We calculated the gap between filled and empty levels, outward shift of the neighbours and defect formation energy of 15 point defects in crystals that contain magnesium with PBEsol as implemented in VASP, and the values are collected in the table.

| crystal | crystal structure | defect | gap between filled and empty levels (eV) | mean outward shift of neighbours (Å) | defect formation energy (eV) |
|---|---|---|---|---|---|
| MgZnHg3Te5 | Imm2 | Hg vacancy (site 1 of 3), cell of 29 atoms | 0.000 | -0.318 | 1.932 |
| Mg3SeS2 | I-4m2 | Se vacancy, cell of 29 atoms | 1.930 | -0.300 | 3.790 |
| SrMg2Bi2 | P-3m1 | Mg-on-Sr antisite, cell of 30 atoms | 0.181 | -0.143 | 2.163 |
| MgGeN2 | R3m | Ge-on-Mg antisite, cell of 28 atoms | 0.000 | -0.125 | 2.091 |
| MgZn2O3 | I-4m2 | O vacancy (next to 2 Mg and 2 Zn), cell of 29 atoms | 1.888 | -0.107 | 4.782 |
| MgHgTeSe | P3m1 | Se vacancy, cell of 35 atoms | 0.493 | -0.096 | 2.326 |
| Mg6ZnCdO8 | P4/mmm | O vacancy (next to 2 Cd and 4 Mg), cell of 31 atoms | 2.050 | -0.075 | 3.894 |
| Mg2AsI | P3m1 | As vacancy, cell of 35 atoms | 0.000 | -0.074 | 3.096 |
| MgZn3O4 | Pm-3m | Mg-on-Zn antisite, cell of 32 atoms | 1.248 | -0.021 | -2.901 |
| Mg3ZnO4 | Pmm2 | O vacancy (site 1 of 4), +0.75% biaxial strain in the (010) plane, cell of 31 atoms | 1.727 | -0.019 | 5.353 |
| Mg2Al3GaO8 | Cm | O vacancy (site 1 of 8), cell of 27 atoms | 1.278 | -0.009 | 6.321 |
| MgTaNbO6 | P4_2nm | Ta-on-Nb antisite, cell of 36 atoms | 2.564 | 0.003 | -0.608 |
| MgCdTe2 | P3m1 | Cd-on-Mg antisite, cell of 36 atoms | 1.244 | 0.024 | 0.898 |
| MgCr2O4 | spinel | Mg-on-Cr antisite, cell of 28 atoms | 0.000 | 0.078 | -1.749 |
| Cs2Mg2I3Br3 | P-6m2 | Mg vacancy, cell of 29 atoms | 0.000 | 0.089 | 5.009 |

In this set of crystals, the outward shift of the neighbours varied without any apparent dependence on the defect formation energy.

Defect energies were calculated for neutral defects, with atoms exchanged with the pure elements.